For 15 crystals of three elements, the band gaps were calculated with LDA in ABINIT. The results are listed in the table below. The crystal structures were relaxed beforehand with r2SCAN. Unlike the calculated properties, the mean atomic mass requires nothing beyond the formula.

| crystal | structure | band gap (eV) | mean atomic mass (u) |
|---|---|---|---|
| LiPt2Sn | P6_3/mmc | 0.0 | 129.0 |
| ZnCuTe2 | P3m1 | 0.0 | 96.0 |
| SrPtSi3 | I4mm | 0.0 | 73.4 |
| In2TeS4 | I4/m | 1.3 | 69.4 |
| SrWO3 | cubic perovskite | 0.0 | 63.9 |
| Na2PtC2 | P-3m1 | 0.2 | 53.0 |
| Nb3MoO6 | R3 | 0.0 | 47.1 |
| Ca4As2O | I4/mmm | 1.1 | 46.6 |
| LiInS2 | R-3m | 1.5 | 46.5 |
| Ge3SnO8 | P2/m | 1.2 | 38.7 |
| Sc4InN5 | I4/m | 0.9 | 36.5 |
| SiGeO4 | P2_1 | 4.4 | 27.5 |
| Si5SnN8 | Pm | 3.0 | 26.5 |
| KClO3 | R3m | 4.9 | 24.5 |
| MgTiO3 | R-3 | 3.5 | 24.0 |

Among the 3 crystals that contain platinum, the band gap averages 0.1 eV, and among the others it averages 1.8 eV. Crystals with a higher mean atomic mass tend to have a smaller band gap.

In2TeS4 and Nb3MoO6 run against this tendency. Although the mean atomic mass of In2TeS4 is higher, 69.4 u as against 47.1 u, its band gap (1.3 eV) is larger than that of Nb3MoO6 (0.0 eV). In the same way, the band gap of LiInS2 (1.5 eV) is larger than that of Sc4InN5 (0.9 eV), even though LiInS2 has the higher mean atomic mass of the two (46.5 u and 36.5 u respectively).